## Computed density and volume per atom for a set of crystals that contain platinum

The table lists 7 crystals that contain platinum with their density and volume per atom, calculated with PET-OMAD-S in UPET 0.3.1. The column of mean atomic mass was obtained from the formula alone.

| crystal | structure | density (g/cm³) | volume per atom (Å³) | mean atomic mass (u) |
|---|---|---|---|---|
| Cu5Pt | Cmmm | 11.83 | 12.001 | 85.47 |
| CuPt | I4_1/amd | 16.07 | 13.365 | 129.31 |
| HgPt3 | Cu3Au type | 20.39 | 15.997 | 196.46 |
| YPtP | half-Heusler | 8.66 | 20.135 | 104.99 |
| AuPtSn2 | P-3m1 | 12.38 | 21.099 | 157.37 |
| LuPtBi | half-Heusler | 13.44 | 23.846 | 193.01 |
| K2PtI6 | P4/mnc | 5.26 | 36.295 | 114.96 |

Of all entries, the density is highest for HgPt3, at 20.39 g/cm³, and lowest for K2PtI6, at 5.26 g/cm³. Where the mean atomic mass is higher, the density is mostly higher too. An exception is K2PtI6: its mean atomic mass is higher than that of Cu5Pt (114.96 u against 85.47 u), yet its density is lower (5.26 g/cm³ against 11.83 g/cm³). K2PtI6 has the heavier atoms but is the less dense of the two, because its atoms take up more room: a volume per atom of 36.295 Å³ against 12.001 Å³ for Cu5Pt. Density is the mean atomic mass divided by the volume per atom, so this accounts for the difference. The mean atomic mass of HgPt3 (196.46 u) is close to that of LuPtBi (193.01 u). Their densities, 20.39 g/cm³ and 13.44 g/cm³, differ clearly.